The table lists band gap, density and mean nearest-neighbour distance for 13 crystals that contain gallium, calculated with PBEsol in Quantum ESPRESSO.

| crystal | band gap (eV) | density (g/cm³) | mean nearest-neighbour distance (Å) |
|---|---|---|---|
| NaGaO2 (Pna2_1) | 2.90 | 3.91 | 1.9592 |
| ScAl2GaInN5 (Cm) | 2.06 | 4.80 | 1.9442 |
| YAl2GaN4 (Pmmm) | 1.66 | 5.39 | 2.1069 |
| Ga7AsP6 (R3m) | 1.22 | 4.34 | 2.3588 |
| Ga3InP4 (R3m) | 1.01 | 4.35 | 2.3710 |
| AlGaInAs3 (Cm) | 0.48 | 4.94 | 2.4795 |
| AlGaInSb3 (Cm) | 0.29 | 5.23 | 2.6742 |
| NbVGa2Pb4O12 (I4/mmm) | 0.25 | 8.99 | 2.0656 |
| GaIn5N6 (Cm) | 0.00 | 6.86 | 2.0800 |
| TiGaN2 (P4/mmm) | 0.00 | 6.32 | 2.0936 |
| Ga2In2SbAs3 (Pm) | 0.00 | 5.53 | 2.5200 |
| GaSiPbH (P3m1) | 0.00 | 7.14 | 2.0911 |
| Hf4GaN3 (P6_3/mmc) | 0.00 | 12.95 | 2.3093 |

The density is highest for Hf4GaN3, at 12.95 g/cm³, and lowest for NaGaO2, at 3.91 g/cm³. A larger band gap mostly comes with a lower density.

Not every pair follows the rule. The band gap of NbVGa2Pb4O12 is larger than that of TiGaN2, 0.25 eV against 0.00 eV, yet its density, 8.99 g/cm³, is higher than that of TiGaN2, 6.32 g/cm³. A further exception involves ScAl2GaInN5 and Ga7AsP6. Of the two, ScAl2GaInN5 has the larger band gap (2.06 eV versus 1.22 eV) and yet the higher density (4.80 g/cm³ versus 4.34 g/cm³). As a rule, PBEsol gives band gaps that are smaller than measured ones.